For 13 crystals of space group P-3m1 we calculated volume per atom and density with LDA, using the unnamed code, and collected the results in the table. The mean atomic mass is fixed by the chemical formula rather than computed.

| crystal | volume per atom (Å³) | density (g/cm³) | mean atomic mass (u) |
|---|---|---|---|
| Y2Se3 | 25.0 | 5.5 | 82.9 |
| Sc2InN3 | 11.3 | 6.0 | 41.1 |
| LaYO3 | 14.2 | 6.4 | 55.2 |
| Ti2NbN3 | 9.5 | 6.7 | 38.4 |
| Ag2GePbO4 | 14.6 | 8.0 | 69.9 |
| TiMo3C2N2 | 9.8 | 8.3 | 48.5 |
| Nb4CN3 | 10.6 | 8.3 | 53.2 |
| ZnPt2Se3 | 18.6 | 10.3 | 115.4 |
| CdPt2Se3 | 19.8 | 10.3 | 123.2 |
| HgPt2Se3 | 20.1 | 11.4 | 137.9 |
| Nb2W | 16.4 | 12.5 | 123.2 |
| Ag3Au | 16.1 | 13.4 | 130.1 |
| AgAu3 | 16.4 | 17.7 | 174.7 |

- For the volume per atom, the two ends of the table are Ti2NbN3 at 9.5 Å³ and Y2Se3 at 25.0 Å³.
- The mean atomic mass and the volume per atom tend to rise together: a higher mean atomic mass usually comes with a larger volume per atom.
- Compare AgAu3 with Y2Se3. With 174.7 u, AgAu3 has a higher mean atomic mass than Y2Se3 (82.9 u), and still its volume per atom of 16.4 Å³ is smaller than that of Y2Se3, which is 25.0 Å³.